Electron affinity, mean nearest-neighbour distance, surface energy and ionisation energy of films with (11-20) faces, calculated values

The table below lists the electron affinity, mean nearest-neighbour distance, surface energy and ionisation energy of 14 films with (11-20) faces. I calculated all values with PBE in VASP 6.6.1.

```
crystal             crystal structure    film  electron affinity (eV)  mean nearest-neighbour distance (Å)  surface energy (J/m²)  ionisation energy (eV)
LaAlO3(11-20)                    R-3c   8.1 Å                    2.39                                1.975                   1.16                     6.1
SrSnSe2(11-20)                   R-3m   4.4 Å                    2.40                                2.791                   0.27                     4.5
Mg2PCl(11-20)                    P3m1   7.9 Å                    3.47                                2.482                   0.55                     5.0
Mg2ZnTe2S(11-20)                 P3m1   8.7 Å                    3.76                                2.546                   0.15                     5.7
AlSb(11-20)                  wurtzite   4.4 Å                    3.78                                2.645                   0.44                     5.3
GaInSb2(11-20)                   P3m1   9.1 Å                    3.82                                2.724                   0.30                     4.8
AlGa2In2As5(11-20)                R3m   8.4 Å                    3.96                                2.524                   0.48                     5.0
ZnCdSe2(11-20)                   P3m1   6.3 Å                    3.99                                2.488                   0.24                     5.9
TiSiC2(11-20)                  P6_3mc   4.8 Å                    4.07                                1.873                   1.95                     4.2
GaCuO2(11-20)                P6_3/mmc   6.0 Å                    4.26                                1.868                   0.80                     5.0
CdHg2S3(11-20)                   P3m1   4.2 Å                    4.26                                2.490                   0.16                     5.7
AlInP2(11-20)                     R3m  10.1 Å                    4.30                                2.409                   0.67                     5.4
Ga2BiP(11-20)                     R3m   6.3 Å                    4.55                                2.485                   0.35                     4.6
Al3Sb2As(11-20)                  P3m1   6.4 Å                    4.89                                2.580                   0.57                     5.0
```

Sorting the crystals by ionisation energy does not bring their surface energy into any recognisable order. Among these crystals, the ionisation energy of LaAlO3(11-20) is highest, at 6.1 eV, while that of TiSiC2(11-20) is lowest, at 4.2 eV.